**Numerical experiment: density, volume per atom and Fermi velocity of crystals of space group P3m1**

Recorded below are the density, volume per atom and Fermi velocity of 10 crystals of space group P3m1. Every value was calculated with PBE using VASP.

| crystal | density (g/cm³) | volume per atom (Å³) | mean Fermi velocity (×10⁵ m/s) |
|---|---|---|---|
| Si3Pb | 4.8 | 25.0 | 3.778 |
| HfSiSnC | 7.4 | 19.0 | 2.841 |
| InCu | 7.7 | 19.2 | 8.817 |
| HfNbN2 | 8.8 | 14.1 | 2.821 |
| MnFe2Co | 9.0 | 10.4 | 2.633 |
| InNiAgPd | 9.6 | 16.7 | 4.608 |
| TiTaCN | 9.7 | 10.9 | 2.519 |
| TaSnPbC | 9.7 | 22.2 | 4.469 |
| HfTaC | 13.7 | 15.0 | 2.923 |
| TaCoRe | 15.8 | 14.9 | 3.218 |

The volume per atom ranges from 10.4 Å³ for MnFe2Co to 25.0 Å³ for Si3Pb. Sorting the table by Fermi velocity shows the volume per atom increasing for the most part. A departure from this is found for InCu and Si3Pb. Although the Fermi velocity of InCu is higher (8.817 ×10⁵ m/s versus 3.778 ×10⁵ m/s), its volume per atom is smaller (19.2 Å³ versus 25.0 Å³). TaCoRe and HfSiSnC likewise depart from the tendency. With 3.218 ×10⁵ m/s against 2.841 ×10⁵ m/s, TaCoRe has the higher Fermi velocity, but its volume per atom (14.9 Å³) is smaller than that of HfSiSnC (19.0 Å³).